For 10 crystals of two elements, the volume per atom and minimum optical phonon frequency were calculated with vdW-DF-cx in SIESTA, and the results are collected in the table.

\begin{tabular}{lrr}
\hline
crystal & volume per atom (Å³) & min. optical phonon at Γ (cm⁻¹) \\
\hline
VS2 (CdI2 type) & 16.56 & 245.34 \\
Li3La (Fm-3m) & 26.05 & 199.19 \\
SnS2 (CdI2 type) & 22.70 & 198.72 \\
NiSe2 (CdI2 type) & 18.23 & 129.82 \\
Hf2Ni (I4/mcm) & 17.41 & 94.20 \\
CaPb3 (Cu3Au type) & 29.48 & 37.73 \\
InS (P6\_3/mmc) & 26.37 & 27.69 \\
InSe (P6\_3/mmc) & 29.62 & 25.21 \\
InTe (P6\_3/mmc) & 35.60 & 20.80 \\
TaSn (P6\_3/mmc) & 27.04 & -48.44 \\
\hline
\end{tabular}

Of the crystals in the table, VS2 has the highest minimum optical phonon frequency at 245.34 cm⁻¹, and TaSn has the lowest, at -48.44 cm⁻¹. Crystals with a larger volume per atom tend to have a lower minimum optical phonon frequency.

Li3La and Hf2Ni go against this tendency. The volume per atom of Li3La is larger (26.05 Å³ against 17.41 Å³), while its minimum optical phonon frequency is higher: 199.19 cm⁻¹ against 94.20 cm⁻¹. A steady fall in minimum optical phonon frequency is seen in InS 27.69 cm⁻¹, InSe 25.21 cm⁻¹, InTe 20.80 cm⁻¹, where one element moves down its group and the rest stays unchanged. When a phonon frequency in the table is negative, it is in fact imaginary, and the structure cannot be stable in the form shown.